Calculated maximum atomic spin moment, volume per atom and density for crystals that contain cerium

The table below lists maximum atomic spin moment, volume per atom and density for 8 crystals that contain cerium. These are calculated values, obtained with PBEsol using GPAW.

| crystal | structure | max. spin moment of an atom (μB) | volume per atom (Å³) | density (g/cm³) |
|---|---|---|---|---|
| CeSb | rock salt | 0.6 | 30.6 | 7.1 |
| CeTe | CsCl type | 1.0 | 27.3 | 8.1 |
| CeAg2Ge2 | I4/mmm | 0.7 | 19.6 | 8.5 |
| Ce2SO2 | P-3m1 | 0.8 | 17.7 | 6.5 |
| LaCeCu4 | F-43m | 0.4 | 17.1 | 8.6 |
| CeZn5 | P6/mmm | 0.5 | 16.7 | 7.7 |
| CeRu2Si2 | I4/mmm | 0.0 | 16.6 | 8.0 |
| CeFeRu | Imma | 1.8 | 16.2 | 10.1 |

CeFeRu has the largest maximum atomic spin moment, at 1.8 μB, while CeRu2Si2 has the smallest, at 0.0 μB. For these crystals, knowing the density does not help much in guessing the maximum atomic spin moment. With densities of 8.1 g/cm³ and 8.0 g/cm³, CeTe and CeRu2Si2 are very close in density. Their maximum atomic spin moments, 1.0 μB and 0.0 μB, are not.